# Project table of crystals that contain iodine with band gaps

We ran PBEsol calculations in FLEUR MaX-R8.1 on 19 crystals that contain iodine and collected their band gaps in the table below. The mean atomic mass column is taken from the formula, not from any of the runs.

| crystal | structure | band gap (eV) | mean atomic mass (u) |
|---|---|---|---|
| BaICl | half-Heusler | 4.44 | 99.89 |
| CsI | rock salt | 3.90 | 129.91 |
| CuAuIBr | Pmm2 | 0.00 | 116.83 |
| BaNa2IN | P4/mmm | 0.00 | 64.84 |
| LuCuIN | P3m1 | 1.15 | 94.86 |
| Hg2AsI | P3m1 | 0.00 | 150.75 |
| CsI | CsCl type | 3.83 | 129.91 |
| NaSr2AsI2 | P-6m2 | 0.83 | 87.83 |
| LiInPI | R3m | 0.64 | 69.91 |
| CsPbI3 | P4/mbm | 1.32 | 144.16 |
| SrPbI2F2 | R-3m | 2.38 | 97.77 |
| Cu4I3Cl | P-43m | 0.88 | 83.79 |
| LiI | rock salt | 4.31 | 66.92 |
| CuI | zinc blende | 1.18 | 95.22 |
| Sn2SbI | P-6m2 | 0.00 | 121.52 |
| LiI | CsCl type | 2.15 | 66.92 |
| Li2IBr | P4/mmm | 4.42 | 55.17 |
| LaIO | P4/nmm | 3.18 | 93.94 |
| Na3LiI4 | Pm-3m | 3.68 | 72.94 |

In this table, the band gap and the mean atomic mass show no clear relation to each other. BaICl and Li2IBr have nearly the same band gap, 4.44 eV and 4.42 eV, but clearly different values of the mean atomic mass, 99.89 u and 55.17 u.